I ran MACE-MPA-0 calculations in MACE 0.3.16 for 10 point defects in crystals that contain carbon, and the table collects the resulting outward shift of the neighbours, maximum shift of a host atom and defect formation energy.

| crystal | crystal structure | defect | mean outward shift of neighbours (Å) | max. shift of a host atom (Å) | defect formation energy (eV) |
|---|---|---|---|---|---|
| Hf2CN | R-3m | Hf vacancy, cell of 51 atoms | 0.11 | 0.13 | 4.8 |
| Ti4HgPbC2 | P-6m2 | Ti vacancy (site 1 of 2), cell of 31 atoms | 0.09 | 0.09 | 3.5 |
| VAlC2 | R3m | V vacancy, cell of 27 atoms | 0.45 | 0.75 | 5.2 |
| TaNbC2 | R-3m | Nb vacancy, cell of 27 atoms | 0.06 | 0.08 | 4.0 |
| Si4GeC | Imm2 | C vacancy, cell of 29 atoms | -0.11 | 0.24 | 0.4 |
| Si4SnC5 | R3m | C-on-Si antisite (site 3 of 4), cell of 40 atoms | -0.20 | 0.31 | 4.2 |
| Ta6CN2 | P-31m | Ta vacancy, cell of 26 atoms | 0.05 | 0.09 | 3.0 |
| ZrTa4C5 | I4/m | Ta vacancy, cell of 29 atoms | 0.09 | 0.11 | 4.6 |
| TiSiC2 | Cm | C vacancy (site 6 of 10), cell of 39 atoms | -0.04 | 0.12 | 0.8 |
| Nb2GaC | P6_3/mmc | Nb vacancy, cell of 31 atoms | 0.03 | 0.08 | 3.7 |

In most cases, a crystal whose outward shift of the neighbours is larger also has a defect formation energy that is higher. An example that does not fit is the Ta vacancy in Ta6CN2 against the C-on-Si antisite in Si4SnC5: 0.05 Å against -0.20 Å in outward shift of the neighbours, but 3.0 eV against 4.2 eV in defect formation energy, so the defect formation energy of the Ta vacancy in Ta6CN2 is lower. The V vacancy in VAlC2 has the highest defect formation energy, at 5.2 eV, while the C vacancy in Si4GeC has the lowest, at 0.4 eV. The defect energies are for neutral defects, with atoms exchanged with the pure elements.